The table lists the density of states near the Fermi level, Young's modulus and Fermi velocity of 7 crystals with the half-Heusler structure. We calculate all values with PBEsol in VASP 6.6.1.

| crystal | DOS within 0.2 eV of the Fermi level (states/eV per atom) | Young's modulus (GPa) | mean Fermi velocity (×10⁵ m/s) |
|---|---|---|---|
| IrMoSi | 0.73 | 192.1 | 3.85 |
| ZrRuSb | 1.37 | 134.3 | 2.77 |
| AlGaCo | 0.64 | 128.2 | 5.69 |
| MgNiAs | 0.52 | 112.1 | 5.80 |
| YRuBi | 1.28 | 97.7 | 3.27 |
| InPtSn | 0.31 | 90.4 | 10.54 |
| MgAgBi | 0.21 | 49.2 | 8.39 |

Most crystals follow one pattern here: the higher the Young's modulus, the higher the density of states near the Fermi level. The trend breaks for AlGaCo and YRuBi. Although the Young's modulus of AlGaCo is higher (128.2 GPa, compared with 97.7 GPa for YRuBi), the density of states near the Fermi level of AlGaCo is lower (0.64 states/eV per atom, compared with 1.28 states/eV per atom).